Below are calculated Young's modulus, electronic permittivity and Debye temperature for 14 crystals of space group R3 that contain oxygen. Method: PBEsol, program: VASP 6.6.1.

```
crystal,Young's modulus (GPa),electronic relative permittivity,elastic Debye temperature (K)
Al3GaO6,342,3.519,866.6
Al3InO6,296,3.701,747.7
HfZn2SiO6,282,4.496,599.4
HfZn2GeO6,248,4.681,538.5
YAlGaInO6,213,4.403,552.6
YScAlInO6,208,4.490,568.5
HfZn2SnO6,207,4.683,475.5
AlIn3O6,202,4.590,499.2
Li2TaBiO6,200,6.162,488.1
HfTiCd2O6,198,5.869,457.7
MgCdGe2O6,195,4.113,538.2
ScGa2BiO6,172,5.587,448.3
Y3GaO6,162,4.359,471.6
Li2NbBiO6,76,5.547,326.6
```

Crystals with a higher electronic permittivity mostly have a lower Debye temperature, though not in every case. Compare HfZn2GeO6 and Y3GaO6: HfZn2GeO6 has an electronic permittivity of 4.681 and Y3GaO6 one of 4.359, so HfZn2GeO6 has the higher electronic permittivity. Its Debye temperature is higher, though: 538.5 K for HfZn2GeO6, 471.6 K for Y3GaO6. Of all the crystals here, Al3GaO6 has the lowest electronic permittivity, 3.519, and Li2TaBiO6 the highest, 6.162. HfZn2SiO6 4.496, HfZn2GeO6 4.681, HfZn2SnO6 4.683: a step down the group each time, and each time a rise in the electronic permittivity.